### Calculated density of states near the Fermi level and work function of films that contain antimony

Listed below are 11 films that contain antimony with their density of states near the Fermi level and work function. These are calculated values, obtained with HSE06 in the unnamed plane-wave code. The crystal structures had been relaxed beforehand with r2SCAN.

```
crystal          crystal structure    film  DOS within 0.2 eV of the Fermi level (states/eV per atom)  work function (eV)
Sb3Te2(10-11)                 R-3m  10.9 Å                                                        0.2               4.911
AuSnSb(001)                  P2_13  10.0 Å                                                        0.3               4.428
MnRhSb(110)           half-Heusler   6.4 Å                                                        0.4               4.375
La2SbTe3(100)               P4/nmm   6.6 Å                                                        0.4               4.215
In3SbTe2(100)                 Immm   6.5 Å                                                        0.5               4.358
InAu3Sb2(110)               I4/mmm   5.6 Å                                                        0.5               4.489
Ti5AlSb2(101)               I4/mcm   9.2 Å                                                        0.6               3.822
Zr2Sb(100)                  I4/mmm  10.2 Å                                                        0.7               3.547
Sc2Sb(101)                  P4/nmm  11.0 Å                                                        0.8               2.736
YScSb(100)                  P4/nmm   8.6 Å                                                        0.8               3.522
Zr6ZnSb2(10-10)              P-62m   6.6 Å                                                        1.0               3.549
```

Of the crystals in the table, Sb3Te2(10-11) has the largest work function, at 4.911 eV, and Sc2Sb(101) has the smallest work function, at 2.736 eV. Crystals with a larger work function tend, on the whole, to have a lower density of states near the Fermi level. This does not hold for InAu3Sb2(110) and MnRhSb(110). The work function of InAu3Sb2(110) is larger, at 4.489 eV against 4.375 eV, but its density of states near the Fermi level is higher, at 0.5 states/eV per atom against 0.4 states/eV per atom. Taking separately the 3 crystals that contain tellurium, I find a mean work function of 4.495 eV, compared with 3.808 eV for the other crystals.